The following table contains calculated values: the minimum optical phonon frequency, mean nearest-neighbour distance and maximum zone-centre phonon frequency without LO shift of 10 crystals of two elements, obtained with PW91 in GPAW.

\begin{tabular}{lrrrr}
\hline
crystal & structure & min. optical phonon at Γ (cm⁻¹) & mean nearest-neighbour distance (Å) & max. phonon at Γ, no LO shift (cm⁻¹) \\
\hline
PbF2 & fluorite & 91.56 & 2.59 & 239 \\
VF2 & rutile & 14.59 & 2.09 & 454 \\
SiGe & wurtzite & 71.36 & 2.42 & 399 \\
MgF2 & fluorite & 232.98 & 2.16 & 387 \\
ZnS & wurtzite & 67.79 & 2.35 & 325 \\
CoF2 & rutile & 104.23 & 2.02 & 465 \\
SnO2 & P4\_2/nmc & -50.53 & 2.04 & 687 \\
HfB2 & P6/mmm & 434.21 & 2.05 & 794 \\
Si3N4 & I-43d & 276.76 & 1.76 & 911 \\
BP & wurtzite & 216.74 & 1.96 & 796 \\
\hline
\end{tabular}

As the mean nearest-neighbour distance increases, the maximum zone-centre phonon frequency without LO shift mostly decreases. An exception is HfB2. Its mean nearest-neighbour distance of 2.05 Å exceeds the 2.02 Å of CoF2, but its maximum zone-centre phonon frequency without LO shift, 794 cm⁻¹, is higher than that of CoF2, 465 cm⁻¹. Negative entries in the phonon table should be read as imaginary frequencies. A structure that shows one is not stable in the form given.